## Point defects in crystals that contain phosphorus and their distance to the site's neighbours and change in volume per atom

I ran 8 point defects in crystals that contain phosphorus through SevenNet at the SevenNet-l3i5+D3(BJ) level. The table gives their distance to the site's neighbours and change in volume per atom.

| crystal | crystal structure | defect | mean distance to neighbours (Å) | change in volume (%) |
|---|---|---|---|---|
| K4ZnP2 | R-3m | Sr-doped, cell of 28 atoms | 3.5919 | -0.35 |
| Al5As4P | I-4m2 | Be-doped, cell of 50 atoms | 2.2755 | -1.31 |
| AlIn2SbP2 | P3m1 | Ru-doped, cell of 36 atoms | 2.2742 | -2.41 |
| Al4In3As4P3 | R3m | Ge-doped, cell of 56 atoms | 2.5445 | 0.59 |
| Mg2PN3 | Cmc2_1 | Sb-doped, cell of 72 atoms | 1.9608 | 2.25 |
| Cu3PS4 | Pmn2_1 | Sb-doped, cell of 32 atoms | 2.5206 | 2.40 |
| Pd3P2S8 | P-3m1 | Si-doped, cell of 26 atoms | 2.1382 | -0.07 |
| AlGaSbP | R3m | Ge-doped, cell of 28 atoms | 2.4804 | 1.25 |

The change in volume per atom ranges from -2.41 % for Ru-doped AlIn2SbP2 to 2.40 % for Sb-doped Cu3PS4. I see no clear link between change in volume per atom and distance to the site's neighbours in this table. Of these crystals, 4 contain aluminium. Their mean change in volume per atom is -0.47 %, against 1.06 % for the rest.